# Volume per atom, minimum direct gap and density for crystals that contain lanthanum

The table lists the volume per atom, minimum direct gap and density of 7 crystals that contain lanthanum, calculated with vdW-DF in SIESTA. Mean atomic masses come directly from the formulas, not from the calculations.

| crystal | structure | volume per atom (Å³) | minimum direct gap (eV) | density (g/cm³) | mean atomic mass (u) |
|---|---|---|---|---|---|
| LaAuS2 | Pnnm | 27.20 | 1.92 | 6.1 | 100.0 |
| LaSO | Cmce | 20.66 | 2.02 | 5.0 | 62.3 |
| LaLuO3 | I4/mcm | 15.50 | 2.65 | 7.8 | 72.4 |
| KLaHf2O6 | I-42m | 14.28 | 3.73 | 7.3 | 63.1 |
| LaGaO3 | I4/mcm | 12.65 | 3.00 | 6.7 | 51.3 |
| LaAlO3 | I4/mcm | 11.51 | 3.75 | 6.2 | 42.8 |
| LaAlO3 | cubic perovskite | 11.43 | 3.79 | 6.2 | 42.8 |

The minimum direct gap is largest for LaAlO3 (cubic perovskite) and smallest for LaAuS2, with values of 3.79 eV and 1.92 eV. The volume per atom mostly runs against the minimum direct gap. A crystal whose minimum direct gap is larger usually has a smaller volume per atom. The tendency does not hold for KLaHf2O6 and LaGaO3. With a minimum direct gap of 3.73 eV against 3.00 eV, KLaHf2O6 still has a volume per atom of 14.28 Å³, which is larger than the 12.65 Å³ of LaGaO3.